Calculated work function and density of states near the Fermi level for films that contain ruthenium

We calculated work function and density of states near the Fermi level for 8 films that contain ruthenium with vdW-DF-cx, using VASP 6.6.1, and put the results in the table below. For the structures, we started from ones relaxed with PBEsol.

| crystal | film | work function (eV) | DOS within 0.2 eV of the Fermi level (states/eV per atom) |
|---|---|---|---|
| AlNiRuSi3(101) | 13 Å, Al at the surface | 4.41 | 0.4 |
| FeRu(0001) | 8 Å, Fe at the surface | 4.62 | 1.3 |
| V3PtRu2(110) | 13 Å, Pt at the surface | 5.14 | 1.1 |
| NiRuSi3Ge(101) | 13 Å, Ge at the surface | 4.60 | 0.3 |
| NiRuSi4(101) | 13 Å, Si at the surface | 5.11 | 0.3 |
| CoRu(0001) | 8 Å, Co at the surface | 4.80 | 1.4 |
| IrRu(0001) | 8 Å, Ir at the surface | 5.65 | 0.9 |
| VRu(110) | 13 Å, Ru at the surface | 4.80 | 1.4 |

There's no obvious trend connecting work function with density of states near the Fermi level in these data. The largest work function in the table belongs to IrRu(0001), at 5.65 eV, and the smallest to AlNiRuSi3(101), at 4.41 eV.